Crystals that contain chlorine: band gap and net spin moment per atom

This table lists the band gap and net spin moment per atom of 6 crystals that contain chlorine, as calculated with SCAN in VASP. All calculations start from structures relaxed with rev-vdW-DF2. The column for mean atomic mass is derived from the formula alone.

```
crystal     structure  band gap (eV)  mean atomic mass (u)  net moment per atom (μB)
CrClO            P2/c          2.724                  34.5                      0.00
VClO             P2/c          0.282                  34.1                      0.00
FeClO            P2/c          1.056                  35.8                      0.00
CrFeBr3Cl3         R3          1.123                  56.7                      0.25
Ag2ReCl6          R-3          1.331                  68.3                      0.33
CrWSb2Cl2       P-6m2          0.000                  91.7                      0.67
```

Averaged over the 3 crystals that contain oxygen, the net spin moment per atom is 0.00 μB. For the rest it is 0.42 μB. Net spin moment per atom and mean atomic mass tend to rise together here: a higher mean atomic mass mostly comes with a larger net spin moment per atom.